I have now computed densities of states near the Fermi level for 12 crystals that contain zirconium with r2SCAN, running GPAW, and the results are collected in the following table. The starting point was a set of structures relaxed earlier with PBE. Mean atomic masses follow from the formulas alone. They are not output of the calculations.

```
crystal              mean atomic mass (u)  DOS within 0.2 eV of the Fermi level (states/eV per atom)
ZrTi2VC4 (Pmmm)                      35.7                                                       0.29
ZrNiSi2 (P4/mmm)                     51.5                                                       0.44
Zr4AlGaC2 (P-6m2)                    60.7                                                       0.31
Zr2HfN3 (I4/mmm)                     67.2                                                       0.31
ZrTiGe2 (Amm2)                       71.1                                                       0.38
ZrTaC2 (R-3m)                        74.0                                                       0.27
MgZr3 (Cu3Au type)                   74.5                                                       1.06
ZrTiW2Si4 (Pm)                       77.4                                                       0.61
ZrAs (rock salt)                     83.1                                                       0.50
ZrAg2 (I4/mmm)                      102.3                                                       0.53
ZrTaGe2 (Pmmm)                      104.4                                                       0.48
ZrCd2 (cubic Laves)                 105.3                                                       1.25
```

On the whole, a higher density of states near the Fermi level is mostly found in the crystals whose mean atomic mass is higher. I note an exception in ZrTaC2 compared with ZrNiSi2: its mean atomic mass is higher (74.0 u versus 51.5 u), while its density of states near the Fermi level is lower (0.27 states/eV per atom versus 0.44 states/eV per atom).

I compared ZrTaC2 and MgZr3, whose mean atomic mass is almost the same at 74.0 u and 74.5 u. Their density of states near the Fermi level, however, is clearly different, 0.27 states/eV per atom for the first and 1.06 states/eV per atom for the second. The mean density of states near the Fermi level differs between the two groups, at 0.29 states/eV per atom for the 3 crystals that contain carbon and 0.62 states/eV per atom for all others. The density of states near the Fermi level ranges from 0.27 states/eV per atom for ZrTaC2 to 1.25 states/eV per atom for ZrCd2.